**Band gap, maximum zone-centre phonon frequency without LO shift and lattice parameter a of crystals of space group R3m that contain antimony**

The following table gives the band gap, maximum zone-centre phonon frequency without LO shift and lattice parameter a for 6 crystals of space group R3m that contain antimony. Every entry is the result of a WC calculation performed with SIESTA.

| crystal | band gap (eV) | max. phonon at Γ, no LO shift (cm⁻¹) | a (Å) |
|---|---|---|---|
| NaSbSeO | 1.3 | 288.91 | 3.7426 |
| CuSbSeO | 0.3 | 287.01 | 4.0024 |
| Al2SbAs | 0.5 | 358.40 | 4.2012 |
| ZnAlSbSe | 0.2 | 344.83 | 4.2392 |
| GaInSb2 | 0.0 | 209.89 | 4.4864 |
| In2SbAs | 0.0 | 210.36 | 4.4867 |

Among the crystals that contain selenium, of which there are 3, the band gap averages 0.6 eV, while among the rest it averages 0.2 eV. There is a tendency, though not a strict one, for the band gap to decrease as the lattice parameter a increases. I note an exception in Al2SbAs and CuSbSeO. Although Al2SbAs has a larger lattice parameter a (4.2012 Å) than CuSbSeO (4.0024 Å), its band gap of 0.5 eV is larger than the 0.3 eV found for CuSbSeO.

As is common with WC, the calculated band gaps are usually smaller than those found in measurements.